For 13 crystals that contain oxygen, the table gives the maximum zone-centre phonon frequency without LO shift, Young's modulus and volume per atom as obtained from SevenNet-0 calculations carried out with SevenNet. The mean atomic mass is simply obtained from the formula, whereas the other values come from the calculations.

```
crystal             mean atomic mass (u)  max. phonon at Γ, no LO shift (cm⁻¹)  Young's modulus (GPa)  volume per atom (Å³)
ScInSi2O7 (C2)                      29.8                                  1106                  161.1                12.145
NaLiTa2O6 (Cmmm)                    48.8                                   883                  238.1                11.937
Al4GeO8 (C2/m)                      23.7                                   842                  224.5                10.204
YbYAl2O6 (P-3m1)                    41.2                                   764                  138.0                12.086
Cr3MoO8 (Cmmm)                      31.7                                   747                  150.8                10.654
Zn2SiSnO6 (P2_1/c)                  37.4                                   746                  243.1                 9.946
ZrZnO3 (R3c)                        40.9                                   698                  161.7                12.138
Sc2AlCu3O6 (C2/m)                   33.6                                   680                  134.6                12.099
La2ScFeO6 (P-6m2)                   47.5                                   675                  120.1                14.969
ZnCdSnO4 (Pmma)                     51.5                                   632                  115.5                13.411
Rb2CuAuO4 (Amm2)                    61.9                                   587                   32.0                21.438
SnPbSO2 (P4/mmm)                    78.0                                   541                  129.2                17.393
NbTeO (Cmmm)                        78.8                                   524                   57.7                18.799
```

Crystals with a higher Young's modulus tend to have a higher maximum zone-centre phonon frequency without LO shift as well, although the trend is not without exceptions. Zn2SiSnO6 and ScInSi2O7 show that the rule can fail. The Young's modulus is higher for Zn2SiSnO6 (243.1 GPa) than for ScInSi2O7 (161.1 GPa), whereas the maximum zone-centre phonon frequency without LO shift is lower for Zn2SiSnO6 (746 cm⁻¹) than for ScInSi2O7 (1106 cm⁻¹). One more exception involves ZrZnO3 and YbYAl2O6. If we compare the two, the Young's modulus of ZrZnO3 is higher, 161.7 GPa against 138.0 GPa. Its maximum zone-centre phonon frequency without LO shift, however, is lower: 698 cm⁻¹ for ZrZnO3 and 764 cm⁻¹ for YbYAl2O6.